This table collects the transverse speed of sound and volume per atom of 11 crystals that contain nickel. Each value was calculated in UPET with PET-OMat-S+D3(BJ).

```json
[
  {"crystal": "K4Mg3NiF12 (Im-3m)", "transverse speed of sound (km/s)": 3.70, "volume per atom (Å³)": 13.004},
  {"crystal": "K4MgNi3F12 (Im-3m)", "transverse speed of sound (km/s)": 3.41, "volume per atom (Å³)": 13.117},
  {"crystal": "Ti2NiPtSi2 (Pmc2_1)", "transverse speed of sound (km/s)": 3.50, "volume per atom (Å³)": 13.560},
  {"crystal": "HfNiSi (half-Heusler)", "transverse speed of sound (km/s)": 3.21, "volume per atom (Å³)": 15.552},
  {"crystal": "LuNiP (half-Heusler)", "transverse speed of sound (km/s)": 2.85, "volume per atom (Å³)": 16.050},
  {"crystal": "Y2Ni2SiTe (R3m)", "transverse speed of sound (km/s)": 2.91, "volume per atom (Å³)": 19.304},
  {"crystal": "LuNiSb (half-Heusler)", "transverse speed of sound (km/s)": 2.67, "volume per atom (Å³)": 19.660},
  {"crystal": "LuY2Ni3Sb3 (P3m1)", "transverse speed of sound (km/s)": 2.93, "volume per atom (Å³)": 20.249},
  {"crystal": "LuNiBi (half-Heusler)", "transverse speed of sound (km/s)": 2.30, "volume per atom (Å³)": 20.982},
  {"crystal": "Lu3NiPt2Bi3 (Imm2)", "transverse speed of sound (km/s)": 1.99, "volume per atom (Å³)": 22.883},
  {"crystal": "K2NiCl4 (P4/mmm)", "transverse speed of sound (km/s)": 2.11, "volume per atom (Å³)": 27.803}
]
```

The highest transverse speed of sound in the table belongs to K4Mg3NiF12 (3.70 km/s), the lowest to Lu3NiPt2Bi3 (1.99 km/s). For most pairs of crystals, the one with the higher transverse speed of sound has the smaller volume per atom. One counterexample is LuY2Ni3Sb3, whose transverse speed of sound of 2.93 km/s is higher than that of LuNiP (2.85 km/s). Its volume per atom of 20.249 Å³ is nevertheless larger than the 16.050 Å³ found for LuNiP. The mean transverse speed of sound is 2.55 km/s among the 5 crystals that contain lutetium and 3.14 km/s among the others.